Ran 12 crystals of four elements in MACE with MACE-MPA-0+D3(BJ). The table lists the resulting elastic constant C11, maximum zone-centre phonon frequency without LO shift and shear modulus.

\begin{tabular}{lrrrr}
\hline
crystal & structure & C11 (GPa) & max. phonon at Γ, no LO shift (cm⁻¹) & shear modulus (GPa) \\
\hline
BaTiSO2 & P4/mmm & 208.4 & 359 & 67 \\
LaSc2GaO6 & R3 & 280.2 & 657 & 67 \\
Ba2ZrPbO6 & Fm-3m & 244.5 & 730 & 70 \\
Al2CdSnO6 & P-3m1 & 254.4 & 803 & 51 \\
ZrHfGe2O8 & I-4 & 400.1 & 743 & 94 \\
LaLuAl2O6 & P-3m1 & 192.9 & 843 & 64 \\
YScAl2O6 & P-3m1 & 264.2 & 806 & 88 \\
LaLuAl2O6 & P4/mmm & 348.4 & 830 & 130 \\
LuBiS2O & P4/nmm & 137.5 & 479 & 23 \\
ScZn3InO6 & R3m & 214.3 & 707 & 45 \\
LaTi2AgO6 & P4/mmm & 339.1 & 755 & 85 \\
ZnCdSn2O6 & R3 & 264.0 & 603 & 43 \\
\hline
\end{tabular}

The shear modulus of LaLuAl2O6 (P4/mmm) is the highest here, 130 GPa. That of LuBiS2O is the lowest, 23 GPa. Crystals with a higher elastic constant C11 mostly have a higher shear modulus too. Not without exceptions. One case that does not fit: ZnCdSn2O6 against BaTiSO2. The elastic constant C11 of ZnCdSn2O6 is higher (264.0 GPa against 208.4 GPa). Its shear modulus is lower (43 GPa against 67 GPa). YScAl2O6 and ZnCdSn2O6 barely differ in elastic constant C11 (264.2 GPa, 264.0 GPa). In shear modulus they are well apart (88 GPa, 43 GPa).